### Table of formation energy and density for crystals that contain sulfur

Using SevenNet 0.13.0 and SevenNet-l3i5+D3(BJ), the formation energy and density were calculated for 16 crystals that contain sulfur, as listed in the table below.

| crystal | structure | formation energy (eV/atom) | density (g/cm³) |
|---|---|---|---|
| BaCaSO | R3m | −2.41 | 4.274 |
| Ag2Bi2TeSCl4 | Amm2 | −0.65 | 6.222 |
| Ga4Te2SeS | P3m1 | −0.43 | 4.949 |
| Ag3PS4 | Pmn2_1 | −0.24 | 4.758 |
| Li2Ga2Se3S | C2 | −0.96 | 4.010 |
| PtSnSe2S2 | Pm | −0.43 | 6.982 |
| LuAlGa2S6 | R3 | −1.12 | 4.657 |
| Hf3SnS8 | P2/m | −1.41 | 5.777 |
| Mo4TeSe6S | Pm | −0.67 | 6.971 |
| Na3SbS4 | I-43m | −0.90 | 3.077 |
| As2Te2S | R3m | −0.05 | 6.157 |
| Ga2CS | R3m | −0.14 | 4.839 |
| GeSeS | Pc | −0.31 | 4.110 |
| Rb2S | Pnma | −1.13 | 3.242 |
| H6C8S | P2_1 | −0.04 | 1.423 |
| ZrHfS4 | P2/m | −1.66 | 5.040 |

The density does not follow the formation energy in any clear way here. H6C8S has the highest formation energy in the table, at −0.04 eV/atom, and BaCaSO the lowest, at −2.41 eV/atom.